### Survey of crystals of space group P-1: mean nearest-neighbour distance, static permittivity, band gap and electronic permittivity

Calculations with r2SCAN in the unnamed code give the mean nearest-neighbour distance, static permittivity, band gap and electronic permittivity of the 8 crystals of space group P-1 listed below.

| crystal | mean nearest-neighbour distance (Å) | static relative permittivity | band gap (eV) | electronic relative permittivity |
|---|---|---|---|---|
| LiGaMo2O8 | 1.798 | 10 | 3.953 | 3.54 |
| Na3Y3Se2S4 | 2.799 | 13 | 2.552 | 4.95 |
| NbAsO4 | 1.811 | 19 | 2.610 | 4.84 |
| CsKTl2O2 | 2.493 | 10 | 1.653 | 4.54 |
| NbBiO4 | 1.976 | 46 | 3.049 | 5.74 |
| NaLi3PbO4 | 1.987 | 14 | 1.927 | 3.77 |
| NbAlO4 | 1.795 | 16 | 3.192 | 4.15 |
| KLi3PbO4 | 2.043 | 10 | 2.095 | 3.58 |

Of all entries, Na3Y3Se2S4 shows the largest mean nearest-neighbour distance and NbAlO4 the smallest mean nearest-neighbour distance. There is a tendency for the band gap to be smaller in crystals whose mean nearest-neighbour distance is larger. Compare Na3Y3Se2S4 with NaLi3PbO4: a larger mean nearest-neighbour distance for Na3Y3Se2S4 (2.799 Å against 1.987 Å) comes with a larger band gap (2.552 eV against 1.927 eV).